For each of 9 crystals of space group P-43m that contain phosphorus, the table gives the mean nearest-neighbour distance and estimated Vickers hardness as calculated with MACE-MPA-0 in MACE 0.3.16.

```
crystal  mean nearest-neighbour distance (Å)  estimated Vickers hardness (GPa)
In4Sb3P                                2.714                               2.7
In4SbP3                                2.637                               3.5
Ga4Sb3P                                2.514                               4.2
Al4Sb3P                                2.521                               4.4
GaIn3P4                                2.486                               4.7
Ga4AsP3                                2.402                               6.4
Al4PN3                                 1.988                              10.7
B4As3P                                 2.021                              12.6
B4AsP3                                 1.984                              15.2
```

Where the estimated Vickers hardness is higher, the mean nearest-neighbour distance is mostly smaller. Compare Al4Sb3P with Ga4Sb3P: the estimated Vickers hardness is 4.4 GPa against 4.2 GPa, so higher for Al4Sb3P, while the mean nearest-neighbour distance of Al4Sb3P is larger, 2.521 Å against 2.514 Å. The mean nearest-neighbour distance shows no steady trend down the group: Al4Sb3P 2.521 Å, Ga4Sb3P 2.514 Å, In4Sb3P 2.714 Å.